Values of band gaps for 7 crystals of space group Pm-3m. They were calculated in GPAW with r2SCAN. The calculations use structures relaxed beforehand with PBEsol. Unlike the other columns, the mean atomic mass is derived from the formula.

```
crystal   band gap (eV)  mean atomic mass (u)
Zr3TaC4            0.00                  62.8
Ca3ZnO4            1.75                  31.2
Te                 0.00                 127.6
Sr3ZnO4            0.44                  49.0
Mg4Se3S            2.64                  45.8
Mg3ZnO4            3.02                  25.3
RbAg3Br4           1.39                  91.1
```

The band gap mostly runs against the mean atomic mass. A higher mean atomic mass tends to mean a smaller band gap. Mg4Se3S goes against this: its mean atomic mass is higher than that of Ca3ZnO4 (45.8 u against 31.2 u), yet its band gap is larger (2.64 eV against 1.75 eV). For Mg3ZnO4 3.02 eV, Ca3ZnO4 1.75 eV, Sr3ZnO4 0.44 eV, only one element differs, going down its group. Each step lowers the band gap.